# Mean nearest-neighbour distance and density of crystals of space group Ima2

The following table collects the mean nearest-neighbour distance and density for 6 crystals of space group Ima2. Every entry comes from a calculation with PBE+D3(BJ) in CP2K.

| crystal | mean nearest-neighbour distance (Å) | density (g/cm³) |
|---|---|---|
| Al3InSbAs3 | 2.515 | 4.38 |
| Al3GaSbAs3 | 2.484 | 4.22 |
| Al3BSbAs3 | 2.299 | 4.18 |
| GeSeS | 2.303 | 3.77 |
| GeO2 | 1.762 | 3.05 |
| SiAsCl | 2.303 | 2.90 |

Of all the crystals listed, Al3InSbAs3 has the highest density, 4.38 g/cm³, while SiAsCl has the lowest, 2.90 g/cm³. Comparing the columns, crystals with a higher density mostly have a larger mean nearest-neighbour distance as well. Compare Al3BSbAs3 and SiAsCl. Al3BSbAs3 has the higher density, 4.18 g/cm³ against 2.90 g/cm³. But its mean nearest-neighbour distance, 2.299 Å, is smaller than the 2.303 Å of SiAsCl. Splitting the table helps here. The 3 crystals that contain antimony average 4.26 g/cm³ in density, while the rest average 3.24 g/cm³.